The volume per atom and net spin moment per atom shown here for 15 crystals that contain selenium come from LDA calculations run in SIESTA 5.4.2. The mean atomic mass isn't a calculated result. It follows directly from the formula.

```
crystal      structure  mean atomic mass (u)  volume per atom (Å³)  net moment per atom (μB)
RbTiSeO           Pmm2                 57.08                  23.8                     0.249
MnHgTeSe          P3m1                115.52                  27.7                     1.248
VPt3Se8           P2/m                105.66                  20.0                     0.117
Co3Se4            C2/m                 70.38                  15.4                     0.059
ReWSeS3           P3m1                 90.87                  17.3                     0.000
VSn2Te3SeS2       P3m1                 90.47                  24.5                     0.139
Re4TeSe5S2        P3m1                110.95                  18.8                     0.000
VMoSeS3           P3m1                 53.67                  17.2                     0.099
ReWSe3S           P3m1                106.50                  18.7                     0.000
VSe2            rutile                 69.63                  19.7                     0.039
VPt2Se6          P-3m1                101.66                  19.7                     0.147
NbVSe4           P-6m2                 76.62                  20.1                     0.133
CsTiSeO           Pmm2                 68.94                  24.9                     0.203
VPt2Se6           C2/m                101.66                  19.7                     0.150
ReWSe2S2         P-6m2                 98.69                  18.4                     0.046
```

There is a general tendency here: the net spin moment per atom is mostly larger where the volume per atom is larger. Re4TeSe5S2 and Co3Se4 go against the trend. With 18.8 Å³ against 15.4 Å³, Re4TeSe5S2 has the larger volume per atom, yet its net spin moment per atom of 0.000 μB is smaller than the 0.059 μB of Co3Se4. The 3 crystals that contain tellurium have a mean net spin moment per atom of 0.462 μB, the others one of 0.103 μB. Volumes from LDA tend to be a little smaller than measured ones, which makes the densities slightly too high.